We calculated volume per atom and formation energy for 13 crystals of space group C2/m that contain selenium with r2SCAN, using GPAW. The table gives the results. Mean atomic masses follow from the chemical formulas and are not results of the calculations.

```
crystal,volume per atom (Å³),formation energy (eV/atom),mean atomic mass (u)
MnCo2Se4,18.2,-0.4631,69.8
Ge8Se5S3,21.0,-0.1475,67.0
HfSi3Se8,22.0,-0.4037,74.5
LiNbSe3,22.7,-0.9539,67.4
Ge5TeSe4,23.0,-0.1073,80.7
Ge6Te2Se3S,23.2,-0.0736,80.0
Ge4Te3Se,25.3,-0.0270,94.0
Sn6Te2SeS3,27.5,-0.3411,95.2
Sn4Te2SeS,28.8,-0.3151,105.1
Pb4TeSe3,31.0,-0.5647,149.2
Pb4Te2SeS,31.1,-0.5739,149.4
Ta2Se5,34.4,-0.5446,108.1
Cs8TeSeS2,50.0,-1.2443,111.2
```

- The volume per atom is largest for Cs8TeSeS2, at 50.0 Å³, and smallest for MnCo2Se4, at 18.2 Å³.
- Crystals with a larger volume per atom mostly have a higher mean atomic mass.
- Ta2Se5 departs from this. Its volume per atom is larger than that of Pb4TeSe3 (34.4 Å³ against 31.0 Å³), yet its mean atomic mass is lower (108.1 u against 149.2 u).
- Likewise, Cs8TeSeS2 combines a larger volume per atom than Pb4Te2SeS (50.0 Å³ versus 31.1 Å³) with a lower mean atomic mass (111.2 u versus 149.4 u).